Substitution energy, change in volume per atom and distance to the site's neighbours of indium-doped crystals

Here we give the substitution energy, change in volume per atom and distance to the site's neighbours of 10 indium-doped crystals. The values come from PET-OMAD-S+D3(BJ) calculations in UPET.

| crystal | crystal structure | defect | substitution energy (eV) | change in volume (%) | mean distance to neighbours (Å) |
|---|---|---|---|---|---|
| Sc2CdO4 | R3m | In-doped, cell of 28 atoms | 0.171 | −0.3 | 2.089 |
| Zn3Cd2Se4S | R3m | In-doped, cell of 40 atoms | 0.428 | 0.4 | 2.504 |
| Si7Ge2C3 | Cm | In-doped, cell of 36 atoms | 1.241 | 0.5 | 2.501 |
| GeSn3O8 | Cmmm | In-doped, cell of 24 atoms | 2.073 | 1.2 | 2.123 |
| ZnCu2GeS4 | I-42m | In-doped, cell of 40 atoms | −0.195 | 1.2 | 2.433 |
| AlP | zinc blende | In-doped, cell of 32 atoms | 0.769 | 1.3 | 2.498 |
| SiC | P6_3mc | In-doped, cell of 48 atoms | 4.338 | 2.1 | 2.099 |
| Cu2ZnSnS4 | I-42m | In-doped, cell of 32 atoms | 0.874 | 2.1 | 2.473 |
| WMoS4 | R3m | In-doped, cell of 24 atoms | 4.881 | 2.9 | 2.518 |
| Mg5ZnO6 | C2/m | In-doped, cell of 24 atoms | 5.053 | 4.7 | 2.199 |

Of all crystals here, In-doped Mg5ZnO6 has the largest change in volume per atom. Its value is 4.7 %. The smallest change in volume per atom belongs to In-doped Sc2CdO4, with −0.3 %. The table shows a trend. When the substitution energy is higher, the change in volume per atom is mostly larger too. Compare In-doped Zn3Cd2Se4S and In-doped ZnCu2GeS4: substitution energy 0.428 eV and −0.195 eV, change in volume per atom 0.4 % and 1.2 %. Here the crystal with the higher substitution energy has the smaller change in volume per atom, against the trend.